Change in volume per atom and distance to the site's neighbours of point defects in crystals that contain antimony

The table lists the change in volume per atom and distance to the site's neighbours of 13 point defects in crystals that contain antimony. We calculate all values with PBE+D3(BJ) in the unnamed code.

| crystal | crystal structure | defect | change in volume (%) | mean distance to neighbours (Å) |
|---|---|---|---|---|
| SbAs7 | Pm | P-doped, cell of 32 atoms | -0.676 | 2.45 |
| SbI3Cl8 | P-1 | Se-doped, cell of 36 atoms | 0.245 | 2.48 |
| Sb4P3Cl3 | Pm | 8.33% S | -0.648 | 2.50 |
| ZnSiSb2 | R3m | Ga-doped, cell of 28 atoms | 0.636 | 2.63 |
| Bi3Sb3Te5Se4 | P1 | P-doped, cell of 30 atoms | -1.991 | 2.72 |
| Bi3SbTe6 | P1 | As-doped, cell of 30 atoms | -2.276 | 2.85 |
| BiSbSe3 | R3m | 7.69% Cd, −0.5% biaxial strain in the (0001) plane | 0.133 | 2.88 |
| Sb2S3 | R-3m | 7.14% Pb, −0.5% biaxial strain in the (0001) plane | 0.098 | 2.93 |
| Sb4Te3Se3 | C2/m | 8.33% Cl | 1.139 | 2.95 |
| AgSbI4 | P3m1 | As-doped, cell of 24 atoms | -1.469 | 2.98 |
| BiSb3Te6 | P1 | As-doped, cell of 30 atoms | -2.553 | 2.99 |
| Bi2Sb2Te5S | Pm | Br-doped, cell of 40 atoms | 1.096 | 3.10 |
| Sb2Se3 | Pnma | I-doped, cell of 40 atoms | 1.815 | 3.14 |

The change in volume per atom ranges from -2.553 % for As-doped BiSb3Te6 up to 1.815 % for I-doped Sb2Se3. In this table, the distance to the site's neighbours and the change in volume per atom show no clear relation. The 5 crystals that contain bismuth have a mean change in volume per atom of -1.118 %, while the others average 0.142 %.